For 13 crystals that contain iodine, density, mean nearest-neighbour distance and band gap were calculated with PBE, using Quantum ESPRESSO 7.5. The results are collected below. PBE tends to give band gaps below the measured values.

```
crystal           density (g/cm³)  mean nearest-neighbour distance (Å)  band gap (eV)
Ag2SnPbI6 (P4/m)              4.9                                 3.19            0.0
Ti2IN (P-6m2)                 6.3                                 2.40            0.0
AlCu2IN2 (I-4m2)              6.2                                 2.16            0.0
MgVPI (P4/mmm)                4.5                                 2.76            0.0
MgCuPI (Pmm2)                 3.9                                 2.46            0.0
Pb2SbI (P4/mmm)               7.6                                 3.26            0.0
LiAu2SbI6 (P4/m)              5.6                                 2.97            0.2
Cs2PtI6 (Fm-3m)               5.0                                 3.04            0.6
CsGeI3 (R3m)                  4.3                                 3.09            1.0
CaMgAsI (Pmm2)                3.0                                 2.76            1.1
CsGeI2Cl (Pmmm)               4.2                                 3.09            1.8
Mg2PI (P3m1)                  3.3                                 2.67            2.0
RbLi2I3 (Immm)                3.7                                 3.00            3.6
```

A higher density tends to come with a smaller band gap. Cs2PtI6 and MgCuPI go against this. Cs2PtI6 has the higher density (5.0 g/cm³ against 3.9 g/cm³), yet its band gap, 0.6 eV, is larger than that of MgCuPI, 0.0 eV. The tendency likewise fails for LiAu2SbI6 and MgVPI. With 5.6 g/cm³ against 4.5 g/cm³, LiAu2SbI6 has the higher density, while its band gap (0.2 eV) is larger than that of MgVPI (0.0 eV).